Calculated densities of states near the Fermi level of crystals of two elements

The entries of the following table give the densities of states near the Fermi level of 11 crystals of two elements, as computed with PBEsol in VASP. The geometries were taken from an earlier relaxation with LDA. Of the quantities in the table, the mean atomic mass is the one that follows from the formula rather than from a calculation.

```
crystal,DOS within 0.2 eV of the Fermi level (states/eV per atom),mean atomic mass (u)
PtTe2 (CdI2 type),0.406,150.09
CrP (NiAs type),0.587,41.48
TiSi (Pnma),0.286,37.98
NiGe (P6/mmm),0.593,65.66
Au2Cl3 (R-3c),0.856,100.06
NiAu (P6/mmm),0.993,127.83
Ni6Pt (C2/m),1.596,78.18
Au5Sb (R32),0.275,184.44
Li2Cl3 (R-3c),0.688,24.05
Na2Au (I4/mcm),0.289,80.98
TiGe2 (Fddd),0.345,64.38
```

Neither a rising nor a falling tendency of the mean atomic mass with the density of states near the Fermi level can be made out in these data.